Density, shear modulus and elastic constant C44 of crystals of space group P-3m1 that contain sulfur

The following table holds calculated values. It gives the density, shear modulus and elastic constant C44 for 10 crystals of space group P-3m1 that contain sulfur. The calculations used rVV10 in the unnamed code.

\begin{tabular}{lrrr}
\hline
crystal & density (g/cm³) & shear modulus (GPa) & C44 (GPa) \\
\hline
WMoS4 & 6.1 & 37 & 14 \\
TaWS4 & 7.1 & 31 & 10 \\
Pt3SnS8 & 6.6 & 31 & 20 \\
ZrNb3S8 & 4.2 & 30 & 15 \\
Ta3NbS8 & 6.2 & 30 & 14 \\
Nb3SnS8 & 4.2 & 27 & 13 \\
Sc2Ge2Se3S2 & 4.3 & 24 & 16 \\
Ga2CoS4 & 3.9 & 22 & 11 \\
MnGa2S4 & 3.6 & 20 & 11 \\
NbSn3S8 & 4.2 & 18 & 8 \\
\hline
\end{tabular}

The table shows a tendency. The shear modulus mostly grows with the density. Sc2Ge2Se3S2 and ZrNb3S8 go against this tendency. The density of Sc2Ge2Se3S2 is higher, at 4.3 g/cm³ against 4.2 g/cm³. Yet its shear modulus is lower, at 24 GPa against 30 GPa.